Crystals that contain aluminium and their calculated density and volume per atom

For 14 crystals that contain aluminium, the density and volume per atom were calculated with PBE, using VASP, and are collected in the table that follows. The column of mean atomic masses is derived from the formulas and not from the calculations.

| crystal | mean atomic mass (u) | density (g/cm³) | volume per atom (Å³) |
|---|---|---|---|
| KAl (Fd-3m) | 33 | 1.9 | 28.45 |
| Al3Pd2Si (Cmmm) | 54 | 5.2 | 17.00 |
| Ca2AlO (P-4m2) | 31 | 2.0 | 25.13 |
| AlGa2 (P6_3/mmc) | 55 | 5.1 | 18.05 |
| TaAl2F (R-3m) | 63 | 6.7 | 15.83 |
| MgAl2Cl2 (C2/m) | 30 | 2.0 | 25.29 |
| Al3TeO4 (Pm-3m) | 34 | 3.9 | 14.40 |
| LiAl2O3 (P-3m1) | 18 | 2.1 | 14.17 |
| LiAl5B (P4/mmm) | 22 | 2.4 | 14.88 |
| Al3InSb4 (I-42m) | 85 | 4.5 | 31.64 |
| AlP2 (Fddd) | 30 | 3.1 | 15.71 |
| AlN (Cmm2) | 20 | 3.2 | 10.67 |
| AlB2P3 (P3m1) | 24 | 2.7 | 14.54 |
| AlO (P6_3/mmc) | 21 | 3.4 | 10.56 |

The largest volume per atom in the table belongs to Al3InSb4 (31.64 Å³), the smallest to AlO (10.56 Å³). A higher mean atomic mass is generally accompanied by a larger volume per atom in this table. One exception is TaAl2F. Its mean atomic mass of 63 u exceeds the 33 u of KAl, while its volume per atom, at 15.83 Å³, is smaller than that of KAl, at 28.45 Å³.